The table lists Debye temperature and elastic constant C33 for 14 crystals of three elements. All values were calculated with PBE in VASP.

| crystal | elastic Debye temperature (K) | C33 (GPa) |
|---|---|---|
| Al2AsP (P-4m2) | 448.0 | 114.10 |
| CaPbF4 (P4/mmm) | 298.4 | 133.97 |
| HgCdTe2 (P3m1) | 141.3 | 61.66 |
| ScAlP2 (P3m1) | 320.4 | 104.99 |
| In5Sb4As (I-4m2) | 195.1 | 55.02 |
| ZrHfN2 (P4/mmm) | 557.8 | 560.16 |
| LiBeSb (P6_3/mmc) | 311.3 | 34.19 |
| Cd2TeSe (P3m1) | 164.7 | 66.62 |
| SnPbTe2 (P4/mmm) | 194.4 | 109.87 |
| Ga2SbAs (P-4m2) | 275.4 | 83.57 |
| ZrNbN2 (P4/mmm) | 631.8 | 550.49 |
| Nb2CN (P4/mmm) | 700.8 | 642.77 |
| GaIn2P3 (I-4m2) | 325.3 | 98.52 |
| BaMg2As2 (P-3m1) | 311.0 | 87.88 |

As a rule, the entries with a higher Debye temperature are also those with a higher elastic constant C33. The trend does not hold for LiBeSb and SnPbTe2. Although the Debye temperature of LiBeSb is higher (311.3 K versus 194.4 K), its elastic constant C33 is lower (34.19 GPa versus 109.87 GPa). The mean Debye temperature is 630.1 K among the 3 crystals that contain nitrogen and 271.4 K among the others.